**Computed effective electron mass and band gap of selected crystals of space group P4/mmm**

Using VASP at the mBJ level, we calculated the effective electron mass and band gap of 14 crystals of space group P4/mmm. The values are listed below. Structural relaxation was done beforehand, with PBE. Unlike the other columns, the mean atomic mass was not calculated. It is fixed by the formula of each crystal.

\begin{tabular}{lrrr}
\hline
crystal & mean atomic mass (u) & electron mass (mₑ) & band gap (eV) \\
\hline
ZrHfO4 & 56 & 1.176 & 4.6 \\
Mg2ZnCdO4 & 36 & 0.316 & 2.2 \\
YSc2GaN4 & 38 & 0.375 & 1.3 \\
BaSrF4 & 50 & 1.605 & 9.6 \\
NaAgCl2 & 50 & 0.442 & 3.4 \\
Sr3Zr2HfO9 & 51 & 0.638 & 4.4 \\
RbHf2AlO6 & 57 & 0.625 & 4.8 \\
CuAgCl2 & 61 & 0.375 & 1.2 \\
ScTaSn2O6 & 56 & 0.316 & 2.4 \\
LiSn2BiO6 & 55 & 0.397 & 2.8 \\
Y2ScAlO6 & 35 & 0.638 & 3.4 \\
LiMg6InO8 & 25 & 0.501 & 3.9 \\
Ba3Zr2HfO9 & 61 & 0.641 & 4.2 \\
Sr2ScNbO6 & 41 & 0.561 & 1.6 \\
\hline
\end{tabular}

There is a general tendency for the effective electron mass to rise with the band gap: a larger band gap mostly goes with a larger effective electron mass. RbHf2AlO6 and Ba3Zr2HfO9 go against this tendency. The band gap is larger for RbHf2AlO6 (4.8 eV) than for Ba3Zr2HfO9 (4.2 eV), whereas the effective electron mass of RbHf2AlO6, 0.625 mₑ, is smaller than that of Ba3Zr2HfO9, 0.641 mₑ. At the top of the range for band gap is BaSrF4, with 9.6 eV. At the bottom is CuAgCl2, with 1.2 eV. These results do not show whether each crystal can be made, and a number of them are purely hypothetical.